Data brief: formation energy and maximum zone-centre phonon frequency without LO shift of crystals of space group P4/mmm

Calculations with PBEsol in VASP gave the formation energy and maximum zone-centre phonon frequency without LO shift of 6 crystals of space group P4/mmm, which are listed in the table.

| crystal | formation energy (eV/atom) | max. phonon at Γ, no LO shift (cm⁻¹) |
|---|---|---|
| ZrGeN2 | -0.68 | 456 |
| TiCu2Au | -0.11 | 228 |
| ScAl2BiO6 | -2.56 | 808 |
| MgGeTeSe | -0.58 | 257 |
| NaAgF2 | -1.77 | 278 |
| NiIrSi4 | -0.53 | 425 |

The maximum zone-centre phonon frequency without LO shift was highest for ScAl2BiO6, with 808 cm⁻¹, and lowest for TiCu2Au, with 228 cm⁻¹. Where the maximum zone-centre phonon frequency without LO shift was higher, the formation energy was usually lower. ZrGeN2 and NaAgF2 went against this tendency. ZrGeN2 had the higher maximum zone-centre phonon frequency without LO shift (456 cm⁻¹ against 278 cm⁻¹), yet its formation energy (-0.68 eV/atom) was higher than that of NaAgF2 (-1.77 eV/atom).